### Elastic constant C33 and Poisson's ratio for crystals of space group R-3m that contain copper

This table collects calculated elastic constant C33 and Poisson's ratio for 8 crystals of space group R-3m that contain copper, obtained with MACE-MPA-0 as implemented in MACE 0.3.16.

| crystal | C33 (GPa) | Poisson's ratio |
|---|---|---|
| Sc4Cu3AgO8 | 320 | 0.3637 |
| CuScO2 | 327 | 0.3600 |
| ScGaCu2O4 | 341 | 0.3443 |
| LuYCu6 | 91 | 0.3393 |
| NiCu4 | 260 | 0.3290 |
| CoCu3 | 247 | 0.3254 |
| MnCuS2 | 274 | 0.2846 |
| Ta2Al3Cu | 330 | 0.2613 |

Of all entries, Sc4Cu3AgO8 has the highest Poisson's ratio (0.3637) and Ta2Al3Cu the lowest (0.2613). In this set of crystals, the elastic constant C33 does not follow the Poisson's ratio in any clear way.